# Results for crystals that contain antimony: bulk modulus, formation energy and shear modulus

For each of 7 crystals that contain antimony, the table lists the bulk modulus, formation energy and shear modulus. These are computed values, obtained with PET-OMAD-S as implemented in UPET 0.3.1.

| crystal | bulk modulus (GPa) | formation energy (eV/atom) | shear modulus (GPa) |
|---|---|---|---|
| InPt2Sb (Pmn2_1) | 133 | -0.4225 | 35.21 |
| Al3Sb2As (Imm2) | 56 | -0.2088 | 30.85 |
| Li2MgSb (P4/mmm) | 34 | -0.4326 | 29.32 |
| AlGaIn2Sb2As2 (Cm) | 51 | -0.1549 | 25.05 |
| Sb2PS2 (C2/m) | 36 | -0.1797 | 24.88 |
| In5BiSb4 (I-4m2) | 43 | -0.0490 | 20.82 |
| GaInSbP3 (P3m1) | 52 | 0.0516 | 14.37 |

On the whole, a higher shear modulus goes together with a lower formation energy in this table. The tendency does not hold for InPt2Sb and Li2MgSb. With 35.21 GPa against 29.32 GPa, InPt2Sb has the higher shear modulus, but with -0.4225 eV/atom against -0.4326 eV/atom, its formation energy is higher. Of the crystals in the table, GaInSbP3 has the highest formation energy (0.0516 eV/atom) and Li2MgSb the lowest (-0.4326 eV/atom).